Calculated density of states near the Fermi level and Fermi velocity of crystals that contain tantalum

Listed are 12 crystals that contain tantalum with their density of states near the Fermi level and Fermi velocity, as calculated by LDA in FLEUR. All calculations were performed on structures relaxed with PBE.

```json
[
  {"crystal": "TaNbC2 (P4/mmm)", "DOS within 0.2 eV of the Fermi level (states/eV per atom)": 0.34, "mean Fermi velocity (×10⁵ m/s)": 8.430},
  {"crystal": "TaNbCN (R3m)", "DOS within 0.2 eV of the Fermi level (states/eV per atom)": 0.29, "mean Fermi velocity (×10⁵ m/s)": 7.630},
  {"crystal": "TaMo2 (Fmmm)", "DOS within 0.2 eV of the Fermi level (states/eV per atom)": 0.53, "mean Fermi velocity (×10⁵ m/s)": 7.380},
  {"crystal": "TaNbC2 (R-3m)", "DOS within 0.2 eV of the Fermi level (states/eV per atom)": 0.35, "mean Fermi velocity (×10⁵ m/s)": 7.364},
  {"crystal": "TaW (P4/nmm)", "DOS within 0.2 eV of the Fermi level (states/eV per atom)": 0.62, "mean Fermi velocity (×10⁵ m/s)": 6.978},
  {"crystal": "TaC (P6_3/mmc)", "DOS within 0.2 eV of the Fermi level (states/eV per atom)": 0.45, "mean Fermi velocity (×10⁵ m/s)": 6.065},
  {"crystal": "TaRh3 (Cu3Au type)", "DOS within 0.2 eV of the Fermi level (states/eV per atom)": 0.56, "mean Fermi velocity (×10⁵ m/s)": 5.113},
  {"crystal": "TaPd (P4/nmm)", "DOS within 0.2 eV of the Fermi level (states/eV per atom)": 0.56, "mean Fermi velocity (×10⁵ m/s)": 4.455},
  {"crystal": "ScTaMo2 (P2/m)", "DOS within 0.2 eV of the Fermi level (states/eV per atom)": 0.98, "mean Fermi velocity (×10⁵ m/s)": 4.104},
  {"crystal": "TaV (Cmmm)", "DOS within 0.2 eV of the Fermi level (states/eV per atom)": 1.72, "mean Fermi velocity (×10⁵ m/s)": 3.966},
  {"crystal": "TaCo2Ir (P4/mmm)", "DOS within 0.2 eV of the Fermi level (states/eV per atom)": 0.88, "mean Fermi velocity (×10⁵ m/s)": 2.943},
  {"crystal": "TaCo3 (Cu3Au type)", "DOS within 0.2 eV of the Fermi level (states/eV per atom)": 1.07, "mean Fermi velocity (×10⁵ m/s)": 2.441}
]
```

At the ends of the range of the Fermi velocity stand TaNbC2 (P4/mmm) (8.430 ×10⁵ m/s) and TaCo3 (2.441 ×10⁵ m/s). Crystals with a higher Fermi velocity tend to have a lower density of states near the Fermi level, though not without exceptions.

One departure from this is found for TaW compared with TaRh3. The Fermi velocity is higher for TaW (6.978 ×10⁵ m/s against 5.113 ×10⁵ m/s), but the density of states near the Fermi level is higher (0.62 states/eV per atom against 0.56 states/eV per atom). A mean Fermi velocity of 7.808 ×10⁵ m/s is obtained for the 3 crystals that contain niobium, compared with 4.827 ×10⁵ m/s for the rest.